Calculated values: work function and net spin moment per atom of films that contain indium

The table lists the work function and net spin moment per atom of 8 films that contain indium, calculated with PBE in GPAW.

```
crystal            crystal structure                     film  work function (eV)  net moment per atom (μB)
TiInAs2(11-20)                  P3m1                    8.4 Å                 4.7                     0.059
MnAlInCu(110)                   P4mm                    6.3 Å                 4.4                     0.754
MnInNi2(110)                 Heusler                    4.3 Å                 4.3                     1.138
Al3In2Co5Cu5(100)                  –   7 Å, In at the surface                 4.3                     0.168
In5Mo2(001)                        –  13 Å, Mo at the surface                 4.2                     0.468
ZrMnInAu(110)                   P4mm                    4.9 Å                 4.2                     0.730
InNi2(001)                         –   7 Å, Ni at the surface                 4.1                     0.183
Ti2In5(111)                        –   8 Å, Ti at the surface                 3.6                     0.580
```

The work function does not follow the net spin moment per atom in any evident manner here.